# Calculated mean nearest-neighbour distance, elastic constant C11, minimum optical phonon frequency and elastic constant C33 for crystals of space group R3

Below are mean nearest-neighbour distance, elastic constant C11, minimum optical phonon frequency and elastic constant C33 of 8 crystals of space group R3. All values were calculated in MACE with MACE-MPA-0.

| crystal | mean nearest-neighbour distance (Å) | C11 (GPa) | min. optical phonon at Γ (cm⁻¹) | C33 (GPa) |
|---|---|---|---|---|
| Ti2GaCuS6 | 2.353 | 122.50 | 48 | 119.07 |
| NiPbBi2O6 | 2.165 | 180.84 | 80 | 105.54 |
| NiPd3Si4 | 2.427 | 161.71 | 82 | 256.21 |
| Li2VOsO6 | 1.928 | 216.53 | 128 | 196.98 |
| Ca2TiGeO6 | 1.981 | 258.68 | 164 | 209.03 |
| Mg2HfSiO6 | 1.896 | 319.21 | 167 | 236.14 |
| Mg2ZrSiO6 | 1.899 | 318.05 | 193 | 200.99 |
| Mg2TiSiO6 | 1.867 | 348.42 | 218 | 275.91 |

Crystals with a higher elastic constant C11 mostly have a higher minimum optical phonon frequency. NiPbBi2O6 is an exception: its elastic constant C11 is higher than that of NiPd3Si4 (180.84 GPa against 161.71 GPa), yet its minimum optical phonon frequency is lower (80 cm⁻¹ against 82 cm⁻¹). With only one element changing down its group, the minimum optical phonon frequency decreases throughout: Mg2TiSiO6 218 cm⁻¹, Mg2ZrSiO6 193 cm⁻¹, Mg2HfSiO6 167 cm⁻¹.